This entry collects elastic constants C44 for 8 crystals of two elements. The values come from AM05 calculations carried out in SIESTA. No calculation is needed for the mean atomic mass, which is determined by the formula.

```
crystal          mean atomic mass (u)  C44 (GPa)
LiH (rock salt)                   4.0         50
NaH (rock salt)                  12.0         22
ScN (rock salt)                  29.5        170
As2O3 (P-3m1)                    39.6         13
NbN (I4_1md)                     53.5        232
WN2 (P6_3/mmc)                   70.6        237
YSb (rock salt)                 105.3         24
LiTl (Fd-3m)                    105.7         14
```

Knowing the elastic constant C44 of a crystal in this set gives little indication of its mean atomic mass. In terms of elastic constant C44, WN2 comes top with 237 GPa and As2O3 bottom with 13 GPa. The 3 crystals that contain nitrogen have a mean elastic constant C44 of 213 GPa. For the remainder the mean is 25 GPa.